MS2 calculations with VASP were performed for 7 crystals that contain sulfur, and the resulting effective electron mass and band gap are given in the table. All calculations were carried out on structures previously relaxed with r2SCAN. The values of the mean atomic mass are derived from the composition alone and are not results of the calculations.

| crystal | electron mass (mₑ) | band gap (eV) | mean atomic mass (u) |
|---|---|---|---|
| Mg2HgSe2S (Cmc2_1) | 0.221 | 2.001 | 73 |
| K4NbVAg2S8 (F222) | 4.482 | 1.736 | 48 |
| K2Sb4S7 (C2/c) | 0.674 | 1.725 | 61 |
| AgPS3 (C2/m) | 1.685 | 1.722 | 47 |
| K2VAgS4 (Fddd) | 5.960 | 1.640 | 46 |
| K2Bi4S7 (C2/c) | 0.945 | 1.558 | 88 |
| Cd6TeS5 (Cm) | 0.132 | 0.755 | 80 |

Crystals with a larger effective electron mass tend to show a lower mean atomic mass. An exception is provided by K2Bi4S7 and Mg2HgSe2S: K2Bi4S7 has the larger effective electron mass (0.945 mₑ against 0.221 mₑ), yet its mean atomic mass is higher (88 u against 73 u). Among the crystals listed, K2VAgS4 exhibits the largest effective electron mass, at 5.960 mₑ, while Cd6TeS5 exhibits the smallest, at 0.132 mₑ. The 3 crystals that contain silver show a mean effective electron mass of 4.042 mₑ, compared with 0.493 mₑ for the remaining ones.